# Formation energy, Debye temperature and Poisson's ratio of crystals that contain nitrogen from calculation

For 14 crystals that contain nitrogen, we calculated the formation energy, Debye temperature and Poisson's ratio with SevenNet-0+D3(BJ), using SevenNet 0.13.0. The results are given below.

| crystal | structure | formation energy (eV/atom) | elastic Debye temperature (K) | Poisson's ratio |
|---|---|---|---|---|
| Mg4Zr2SiSnN8 | P1 | -1.10 | 496.37 | 0.327 |
| TiSiN2O | Cc | -1.77 | 511.15 | 0.304 |
| ZrSiN2O | Cc | -1.81 | 456.49 | 0.344 |
| Al2GaB3N6 | Cm | -0.96 | 869.11 | 0.306 |
| Zr2N2O | I4/mmm | -2.02 | 311.91 | 0.413 |
| Hf4SN4O | Cm | -1.75 | 185.20 | 0.223 |
| Al2InN3 | Immm | -0.73 | 701.84 | 0.241 |
| SiSnN2O | Cc | -1.02 | 429.75 | 0.232 |
| SiGe5N8 | F-43m | -0.28 | 741.21 | 0.272 |
| ScGa6InN8 | R-3m | -0.40 | 532.42 | 0.319 |
| Lu2InN3 | Immm | -1.37 | 394.45 | 0.273 |
| GaInN2 | P3m1 | -0.25 | 434.96 | 0.319 |
| SiGe3N4O2 | P1 | -0.92 | 524.31 | 0.193 |
| AlIn2PN2 | Cm | -0.23 | 305.38 | 0.365 |

Values of the Poisson's ratio lie between 0.193, for SiGe3N4O2, and 0.413, for Zr2N2O. Across these crystals, the Poisson's ratio does not follow the Debye temperature in any clear way.